Calculations with TPSS in VASP 6.6.1 provide the densities of states near the Fermi level of the 9 crystals that contain lead compiled below. A note on structures. These were relaxed with PBE before the calculations here. Do not count the mean atomic mass among the results. You can work it out from the formula.

| crystal | structure | DOS within 0.2 eV of the Fermi level (states/eV per atom) | mean atomic mass (u) |
|---|---|---|---|
| CdPbH4 | P4/mmm | 0.083 | 54 |
| Al2GePbC | P3m1 | 0.234 | 69 |
| TiRuPb2O6 | P4/mmm | 0.281 | 66 |
| NbSnPb2O6 | P4/mmm | 0.326 | 72 |
| HfNbPb2O6 | P4/mmm | 0.382 | 78 |
| Cr3Fe3Pb2 | P-6m2 | 0.515 | 92 |
| PbBi | C2/m | 0.542 | 208 |
| PbBi | CsCl type | 0.618 | 208 |
| HfNiPb5 | P4/mmm | 0.652 | 182 |

In this set, HfNiPb5 has the highest density of states near the Fermi level: 0.652 states/eV per atom. CdPbH4 lies at the other end, with 0.083 states/eV per atom. A rough rule holds in this set. A higher density of states near the Fermi level tends to come with a higher mean atomic mass. Treat it as a tendency only. Not every pair follows the trend. For HfNiPb5 the density of states near the Fermi level is 0.652 states/eV per atom and the mean atomic mass is 182 u. For PbBi (C2/m) they are 0.542 states/eV per atom and 208 u. So HfNiPb5 has the higher density of states near the Fermi level, but its mean atomic mass is lower.